Table of defect formation energy and gap between filled and empty levels for point defects in crystals that contain lanthanum

The defect formation energy and gap between filled and empty levels in the following table are calculated values. They were obtained with PBE in Quantum ESPRESSO 7.5 for 20 point defects in crystals that contain lanthanum.

```
crystal,crystal structure,defect,defect formation energy (eV),gap between filled and empty levels (eV)
LaAlSi,I4_1md,"Si-on-Al antisite, cell of 30 atoms",0.263,0.000
La5YO9,P3m1,"La vacancy (site 5 of 5), cell of 44 atoms",11.828,0.000
LaPd3Se4,Pm-3n,"Pd vacancy, cell of 31 atoms",0.509,0.000
KLaTe2,R-3m,"La-on-K antisite, cell of 28 atoms",0.342,0.000
LaScAl2O6,Imm2,"La vacancy, cell of 39 atoms",12.158,0.000
LaSc3N4,Cmmm,"La vacancy, cell of 31 atoms",6.175,0.000
LaGa2BiO6,R3,"Ga vacancy (site 2 of 2), cell of 29 atoms",6.529,0.000
La3Sc2InN6,P3m1,"Cu interstitial, cell of 37 atoms",2.141,0.000
LaYAlGaO6,R3,"Y vacancy, cell of 39 atoms",11.851,0.000
LaCrO3,R-3c,"Li interstitial, cell of 31 atoms",2.639,0.000
La2I3Br3,P-6,"La vacancy (next to 3 Br and 6 I), cell of 23 atoms",8.513,0.111
LaTaO4,P2_1/c,"O vacancy (site 3 of 4), cell of 23 atoms",6.301,0.293
La3YO6,P3m1,"O vacancy (site 4 of 6), cell of 29 atoms",6.516,0.549
LaScNb2O8,I-4,"O vacancy (site 2 of 2), cell of 23 atoms",5.378,0.816
La2TiBiO6,R3,"H interstitial, cell of 31 atoms",-0.134,0.897
LaYTa2O8,P2,"O vacancy (site 2 of 4), cell of 23 atoms",6.487,1.084
LaAlO3,I4/mcm,"O vacancy (site 2 of 2), cell of 39 atoms",6.142,1.163
BaLaGaO4,I4mm,"O vacancy (next to 1 Ga), cell of 34 atoms",4.549,2.131
LaScSi2O7,C2,"O vacancy (site 2 of 4), cell of 32 atoms",5.743,3.713
LaYO3,P3m1,"Y-on-La antisite, cell of 30 atoms",-0.340,4.000
```

Of all crystals in the table, the La vacancy in LaScAl2O6 has the highest defect formation energy (12.158 eV), and the Y-on-La antisite in LaYO3 has the lowest defect formation energy (-0.340 eV). The gap between filled and empty levels and the defect formation energy vary here without any evident relation to each other.